The table lists densities for 9 crystals that contain nickel, calculated with PBE in VASP. Unlike the other quantities, the mean atomic mass requires no calculation beyond the formula.

| crystal | structure | mean atomic mass (u) | density (g/cm³) |
|---|---|---|---|
| Ti3NiSi4 | P4mm | 39.3 | 4.6 |
| NiGe3 | Fm-3m | 69.1 | 7.0 |
| NiSi3 | Pm-3n | 35.7 | 4.5 |
| KTiNi4 | P4/mmm | 53.6 | 5.0 |
| Ni3PtSi4 | P4mm | 60.4 | 8.0 |
| Ni2CuO3 | I4/mmm | 38.2 | 6.7 |
| AlNi5 | C2/m | 53.4 | 7.8 |
| NiSi3 | I4/mmm | 35.7 | 4.6 |
| AlNi5 | P4/mmm | 53.4 | 7.9 |

The table shows a tendency for the density to be higher in crystals whose mean atomic mass is higher. The tendency does not hold in every case. Compare NiGe3 and AlNi5 (P4/mmm): the former has the higher mean atomic mass (69.1 u against 53.4 u), but its density is lower (7.0 g/cm³ against 7.9 g/cm³). For NiGe3 the volume per atom is 16.51 Å³, for AlNi5 (P4/mmm) it is 11.26 Å³. This difference outweighs the higher mean atomic mass of NiGe3 and makes NiGe3 the less dense crystal. Although KTiNi4 and AlNi5 (C2/m) are close in mean atomic mass, at 53.6 u and 53.4 u, they differ clearly in density, at 5.0 g/cm³ and 7.8 g/cm³. For the 4 entries that contain silicon, the mean density is 5.4 g/cm³, compared with 6.9 g/cm³ for all other entries.